Results: density of states near the Fermi level and formation energy for crystals of space group P4/mmm

I ran PBEsol calculations in CP2K for 9 crystals of space group P4/mmm and collected their density of states near the Fermi level and formation energy in the table below. The mean atomic mass column comes straight from the formula, not from the calculations.

| crystal | DOS within 0.2 eV of the Fermi level (states/eV per atom) | formation energy (eV/atom) | mean atomic mass (u) |
|---|---|---|---|
| Mg2ZnPd | 0.291 | −0.38 | 55.10 |
| NbAl | 0.533 | −0.28 | 59.94 |
| Ba2TaSnO6 | 0.065 | −2.64 | 67.03 |
| ZrHf3N4 | 0.286 | −2.08 | 85.34 |
| Cs2InAgBr6 | 0.113 | −1.30 | 96.79 |
| CuPd2Sn | 0.388 | −0.26 | 98.77 |
| TaAlRu2 | 0.214 | −0.66 | 102.52 |
| TiRu6W | 1.154 | −0.10 | 104.77 |
| TaVRu2 | 0.971 | −0.28 | 108.51 |

On the whole, the formation energy is higher where the density of states near the Fermi level is higher. One pair that does not fit is TaVRu2 (density of states near the Fermi level 0.971 states/eV per atom, formation energy −0.28 eV/atom) and CuPd2Sn (density of states near the Fermi level 0.388 states/eV per atom, formation energy −0.26 eV/atom). The density of states near the Fermi level of TaVRu2 is higher, and still its formation energy is lower. Among the entries, 3 crystals contain ruthenium. Their mean density of states near the Fermi level is 0.780 states/eV per atom, while the others average 0.279 states/eV per atom. I get the highest density of states near the Fermi level for TiRu6W, at 1.154 states/eV per atom, and the lowest density of states near the Fermi level for Ba2TaSnO6, at 0.065 states/eV per atom.